Mean nearest-neighbour distance and electron affinity for sheets that contain iodine, as calculated

The table below lists the mean nearest-neighbour distance and electron affinity of 12 sheets that contain iodine, all calculated with PBEsol in VASP 6.6.1.

```
crystal    mean nearest-neighbour distance (Å)  electron affinity (eV)
KI                                        3.46                   1.701
CaI2                                      3.11                   2.927
SnPbI2Br2                                 3.05                   4.161
NaInI4                                    2.94                   4.783
MgCdI4                                    2.93                   3.997
ZrI2                                      2.90                   3.696
AgI                                       2.86                   3.511
ZnHgI4                                    2.85                   4.927
Ge2IBr3                                   2.83                   4.095
NaGaI4                                    2.82                   4.976
NaAlI4                                    2.80                   4.109
ZnSnI4Br2                                 2.72                   5.131
```

As a rule of thumb, a larger mean nearest-neighbour distance goes with a smaller electron affinity in this table, with some exceptions. One exception: SnPbI2Br2 has a larger mean nearest-neighbour distance than AgI (3.05 Å against 2.86 Å), while its electron affinity is larger (4.161 eV against 3.511 eV). The mean nearest-neighbour distance ranges from 2.72 Å for ZnSnI4Br2 up to 3.46 Å for KI. AgI and ZnHgI4 have nearly the same mean nearest-neighbour distance, 2.86 Å and 2.85 Å, but clearly different electron affinities: 3.511 eV and 4.927 eV.